Below are the degree of spin polarisation near the Fermi level, net spin moment per atom, volume per atom and Fermi velocity of 9 crystals of three elements. They were calculated with PBEsol. The program was VASP 6.6.1.

\begin{tabular}{lrrrrr}
\hline
crystal & structure & degree of spin polarisation (\%) & net moment per atom (μB) & volume per atom (Å³) & mean Fermi velocity (×10⁵ m/s) \\
\hline
Fe2PdPt & Cmmm & 44.6 & 1.6 & 13.3 & 4.36 \\
AlFe2Rh & P4/mmm & 40.1 & 1.1 & 12.2 & 2.79 \\
Co2AgRh & P3m1 & 24.5 & 1.0 & 12.9 & 3.78 \\
Co2RhMo & P3m1 & 19.1 & 0.6 & 12.5 & 3.12 \\
FeNi2Ge & P4/mmm & 64.5 & 0.6 & 11.2 & 2.05 \\
MnAl2Cu & P4/mmm & 16.4 & 0.5 & 12.7 & 4.29 \\
VGeN2 & R-3m & 23.0 & 0.2 & 9.8 & 2.80 \\
CoRuMo2 & P3m1 & 10.3 & 0.2 & 13.7 & 3.32 \\
CrFeN2 & P-4m2 & 0.9 & 0.1 & 9.5 & 1.90 \\
\hline
\end{tabular}

- Fe2PdPt has the largest net spin moment per atom in the table, at 1.6 μB. CrFeN2 has the smallest, at 0.1 μB.
- As a rule, a higher degree of spin polarisation near the Fermi level goes with a larger net spin moment per atom in this table.
- FeNi2Ge and AlFe2Rh form an exception. FeNi2Ge has the higher degree of spin polarisation near the Fermi level of the two, with 64.5 % against 40.1 %. Its net spin moment per atom, however, is smaller, with 0.6 μB against 1.1 μB.